# Band gap, mean nearest-neighbour distance and density of crystals of space group P-43m: calculated values

The following table holds the band gap, mean nearest-neighbour distance and density of 11 crystals of space group P-43m. The values come from calculations in GPAW 26.7.0 with WC.

| crystal | band gap (eV) | mean nearest-neighbour distance (Å) | density (g/cm³) |
|---|---|---|---|
| Si3Bi4 | 0.000 | 2.716 | 7.2 |
| Si3Sb4 | 0.000 | 2.617 | 5.0 |
| In4SbP3 | 0.000 | 2.592 | 5.1 |
| Ga4SbAs3 | 0.000 | 2.499 | 5.3 |
| Ga4SbP3 | 0.379 | 2.425 | 4.6 |
| Si3As4 | 0.244 | 2.405 | 4.3 |
| Ga4AsP3 | 1.185 | 2.389 | 4.4 |
| MgZn3S4 | 2.263 | 2.341 | 3.6 |
| Si3P4 | 0.163 | 2.279 | 2.7 |
| InB3P4 | 0.000 | 2.090 | 3.8 |
| Al4PN3 | 0.000 | 1.995 | 3.0 |

Si3Bi4 shows the largest mean nearest-neighbour distance in the table, 2.716 Å. The smallest mean nearest-neighbour distance, 1.995 Å, belongs to Al4PN3. Ordering the crystals by mean nearest-neighbour distance shows that the density is generally higher where the mean nearest-neighbour distance is larger. Compared with Ga4SbAs3, Si3Sb4 has a larger mean nearest-neighbour distance (2.617 Å against 2.499 Å) but a density that is lower (5.0 g/cm³ against 5.3 g/cm³). This pair runs against the tendency. In the series Si3P4 2.279 Å, Si3As4 2.405 Å, Si3Sb4 2.617 Å, Si3Bi4 2.716 Å, one element moves down a group of the periodic table, and the mean nearest-neighbour distance rises at every step.